Crystals of three elements and their band gaps

The table below holds 18 crystals of three elements. Its columns give the band gaps. The values come from calculations with BLYP in VASP. The atomic positions and cells had already been relaxed with PBEsol. The mean atomic mass follows from the formula, not from the calculations.

| crystal | structure | mean atomic mass (u) | band gap (eV) |
|---|---|---|---|
| Pt6Si2Ge | P-62m | 144 | 0.0 |
| FeIr3Sn4 | R3 | 138 | 0.0 |
| HgPbF3 | R3c | 93 | 0.0 |
| GeSb2Se4 | I-4m2 | 90 | 0.0 |
| InCuSe2 | I-42d | 84 | 0.0 |
| LiInSe2 | I-42d | 70 | 1.7 |
| NbZn2Fe | P4/mmm | 70 | 0.0 |
| BaTeO3 | P2_1/m | 63 | 2.7 |
| NaBiO3 | R-3 | 56 | 1.2 |
| TaSbO5 | P1 | 55 | 1.9 |
| Cs2SiF6 | Fm-3m | 45 | 7.4 |
| HfSiO4 | Cmmm | 45 | 1.9 |
| SiGeP2 | Cm | 41 | 0.0 |
| ZrSi2N4 | R3m | 29 | 2.2 |
| Sc3AlO6 | R3 | 26 | 4.4 |
| ScAlN2 | R3m | 25 | 3.2 |
| MgTiO3 | R-3 | 24 | 3.6 |
| NaLi3Cl4 | Pm-3m | 23 | 6.1 |

Consider the 3 crystals that contain germanium. Their band gap averages 0.0 eV. For all other crystals, the average is 2.4 eV. A higher mean atomic mass usually means a smaller band gap in this table. The link is a tendency, not an exact one. An exception appears with LiInSe2 and SiGeP2. Of the two, LiInSe2 has the higher mean atomic mass: 70 u versus 41 u. Its band gap, however, is larger: 1.7 eV versus 0.0 eV.